We start from a table of 16 crystals that contain scandium. The columns give the densities of states near the Fermi level, which were obtained from PBE calculations run in CP2K 2026.2. The mean atomic mass needs no calculation of the electronic structure. The formula is enough to give it.

| crystal | structure | DOS within 0.2 eV of the Fermi level (states/eV per atom) | mean atomic mass (u) |
|---|---|---|---|
| ScVC2 | R-3m | 0.218 | 30.0 |
| ScHfN2F | P-6m2 | 0.289 | 54.1 |
| LaScH4 | R-3m | 0.305 | 31.3 |
| Y3ScRh4 | Im-3m | 0.463 | 90.4 |
| KScNb2O6 | P4/mmm | 0.506 | 36.6 |
| ScSi | Cmcm | 0.527 | 36.5 |
| Sc3V3Tl2C2 | P-4m2 | 0.538 | 72.0 |
| ScGaGeTe4 | I-4m2 | 0.556 | 99.7 |
| MgScBiSb | P4/nmm | 0.598 | 100.0 |
| Y3ScCu4 | Im-3m | 0.659 | 70.7 |
| ScHfCu2 | Pm | 0.701 | 87.6 |
| ScNbNi2 | Pm | 0.786 | 63.8 |
| Sc4Te3 | R-3m | 0.797 | 80.4 |
| ScTlGe | half-Heusler | 0.922 | 107.3 |
| MgSc2Tl | Heusler | 1.018 | 79.6 |
| LaScSn | I4/mmm | 1.478 | 100.9 |

As a rule, mean atomic mass and density of states near the Fermi level move together in this table. A higher mean atomic mass tends to come with a higher density of states near the Fermi level, though not in every case. An exception appears with Y3ScRh4 and ScNbNi2. Although Y3ScRh4 has the higher mean atomic mass (90.4 u against 63.8 u), its density of states near the Fermi level of 0.463 states/eV per atom is lower than the 0.786 states/eV per atom of ScNbNi2. The highest density of states near the Fermi level in the table belongs to LaScSn (1.478 states/eV per atom). The lowest belongs to ScVC2 (0.218 states/eV per atom).